**Summary of maximum zone-centre phonon frequency without LO shift and Young's modulus for crystals of space group Cm**

The following table summarises maximum zone-centre phonon frequency without LO shift and Young's modulus for 12 crystals of space group Cm. The values were computed in UPET 0.3.1 at the PET-OMAD-S level. Mean atomic masses were determined from the formulae and are not outputs of the calculations.

```
crystal       max. phonon at Γ, no LO shift (cm⁻¹)  Young's modulus (GPa)  mean atomic mass (u)
MgCd6Te6Se                                     255                   35.3                   110
Ga2In3As5                                      244                   72.3                    86
ZrHfV4                                         287                   17.7                    79
Li2HgSnSe3S                                    385                   33.8                    75
Al3Ga2Sb3As2                                   334                   76.6                    74
Zn3Cd3SeS5                                     321                   60.8                    64
Si4Ge5Sn                                       393                   97.1                    59
TaAl7CuMo2                                     382                  216.3                    57
InB5As3N3                                     1272                  206.3                    36
ScAl2Ga3N6                                     738                  217.4                    33
Sc2Al3Ga2N7                                    717                  366.2                    29
Al5BP6                                         603                  119.2                    28
```

The highest Young's modulus in the table is found for Sc2Al3Ga2N7 (366.2 GPa), the lowest for ZrHfV4 (17.7 GPa). On the whole, the mean atomic mass is lower where the Young's modulus is higher, although the tendency is not strict. An exception is seen for MgCd6Te6Se and ZrHfV4: MgCd6Te6Se has the higher Young's modulus of the two (35.3 GPa against 17.7 GPa), yet its mean atomic mass is higher (110 u against 79 u). A further exception is found for Ga2In3As5 and Li2HgSnSe3S: Ga2In3As5 has the higher Young's modulus (72.3 GPa against 33.8 GPa), yet its mean atomic mass is higher (86 u against 75 u). Among the 3 crystals that contain nitrogen, the Young's modulus averages 263.3 GPa, against 81.0 GPa among the others.